# Computed outward shift of the neighbours and density of states near the Fermi level for a set of point defects in crystals that contain molybdenum

We start with 11 point defects in crystals that contain molybdenum. Their outward shift of the neighbours and density of states near the Fermi level were calculated with rVV10 in the unnamed plane-wave code, and the table shows the results.

```
crystal     crystal structure                                             defect  mean outward shift of neighbours (Å)  DOS within 0.4 eV of the Fermi level (states/eV per atom)
TaMoSe4                    Cm         Se vacancy (site 2 of 4), cell of 35 atoms                                  0.21                                                        0.5
TiMoSe2S2                P3m1                Se-on-Mo antisite, cell of 24 atoms                                  0.12                                                        0.4
NbMoS4                  P-6m2                       Mo vacancy, cell of 23 atoms                                  0.10                                                        0.6
Mo4Te5Se3                  Pm         Mo vacancy (site 2 of 4), cell of 23 atoms                                  0.08                                                        0.3
TaWMo2S8                 Pmm2  Ta-on-Mo antisite (site 1 of 2), cell of 24 atoms                                  0.03                                                        0.3
NbMoTe4                 P-6m2                       Nb vacancy, cell of 23 atoms                                  0.00                                                        0.4
ReMo3TeS7                P3m1  Re-on-Mo antisite (site 1 of 3), cell of 36 atoms                                 −0.02                                                        0.4
VMoSe4                  P-6m2                       Mo vacancy, cell of 23 atoms                                 −0.03                                                        0.6
W2Mo2Te7Se                 Pm         Te vacancy (site 5 of 7), cell of 23 atoms                                 −0.05                                                        0.4
V2Mo2Te7Se               P3m1         Mo vacancy (site 1 of 2), cell of 35 atoms                                 −0.06                                                        0.6
WMoTe4                     Pm   W-on-Te antisite (site 6 of 8), cell of 24 atoms                                 −0.16                                                        0.4
```

The density of states near the Fermi level and the outward shift of the neighbours seem to vary independently in this set of crystals, with no clear pattern linking them. It helps to split the table in two. Of the crystals, 6 contain tellurium, and their mean outward shift of the neighbours is −0.04 Å, whereas the other crystals have a mean of 0.09 Å. At one end of the range is the Se vacancy in TaMoSe4, whose outward shift of the neighbours is largest in the table at 0.21 Å, and at the other end is the W-on-Te antisite in WMoTe4, whose outward shift of the neighbours is smallest, at −0.16 Å.